**Electron affinity, ionisation energy and minimum direct gap of sheets that contain selenium**

We calculate the electron affinity, ionisation energy and minimum direct gap of 14 sheets that contain selenium with LDA, using GPAW 26.7.0, and collect the results in the table below. All crystal structures are relaxed beforehand with PBEsol.

| crystal | electron affinity (eV) | ionisation energy (eV) | minimum direct gap (eV) |
|---|---|---|---|
| WSeS | 3.92 | 5.607 | 1.70 |
| MoSeS | 4.24 | 5.825 | 1.60 |
| MoSe2 | 4.00 | 5.571 | 1.55 |
| WMoSe4 | 3.92 | 5.465 | 1.54 |
| PtSnSe4 | 4.89 | 5.634 | 1.19 |
| BiSb3Se6 | 5.23 | 5.717 | 0.88 |
| Hf2SeS3 | 5.42 | 6.106 | 0.75 |
| GeSnSb4Se8 | 4.84 | 5.157 | 0.70 |
| Zr2SeS3 | 5.57 | 6.200 | 0.70 |
| SrBiSe2F | 4.76 | 5.429 | 0.67 |
| GeSnSe2S2 | 5.67 | 6.075 | 0.63 |
| SiSnSe2S2 | 5.62 | 6.096 | 0.61 |
| ZrHfSe4 | 5.38 | 5.684 | 0.33 |
| ZrHf4Se10 | 5.33 | 5.601 | 0.30 |

The data show a broad trend in which the ionisation energy is higher where the electron affinity is larger. ZrHf4Se10 departs from this trend: its electron affinity is larger than that of MoSeS (5.33 eV against 4.24 eV), yet its ionisation energy is lower (5.601 eV against 5.825 eV). GeSnSb4Se8 and WSeS form a further counterexample. Although GeSnSb4Se8 has the larger electron affinity (4.84 eV versus 3.92 eV), it has a lower ionisation energy, with 5.157 eV against 5.607 eV for WSeS.